## Computed effective electron mass and density of selected crystals of space group R3m that contain sulfur

The following table summarises the effective electron mass and density of 11 crystals of space group R3m that contain sulfur, each calculated with PBE as implemented in SIESTA.

```
crystal    electron mass (mₑ)  density (g/cm³)
Zn4CdSe4S                 0.1              5.0
Cd7Se2S5                  0.1              4.8
Cd5SeS4                   0.1              4.7
Zn7Se3S4                  0.1              4.5
Zn4CdS5                   0.2              4.2
MgCd4S5                   0.2              4.2
SrCaTeS                   0.4              3.9
MgZn4S5                   0.2              3.5
KNbS3                     0.5              3.1
Mg5TeSeS3                 0.2              2.7
Mg5SeS4                   0.2              2.2
```

- Among the crystals in the table, Zn4CdSe4S has the highest density (5.0 g/cm³) and Mg5SeS4 has the lowest density (2.2 g/cm³).
- In most cases, a larger effective electron mass goes together with a lower density.
- A comparison of SrCaTeS with Mg5TeSeS3 runs against this tendency: SrCaTeS has a larger effective electron mass (0.4 mₑ against 0.2 mₑ), and yet its density, 3.9 g/cm³, is higher than the 2.7 g/cm³ of Mg5TeSeS3.
- For the 5 crystals that contain cadmium, the mean density comes to 4.6 g/cm³. The other crystals give a mean of 3.3 g/cm³.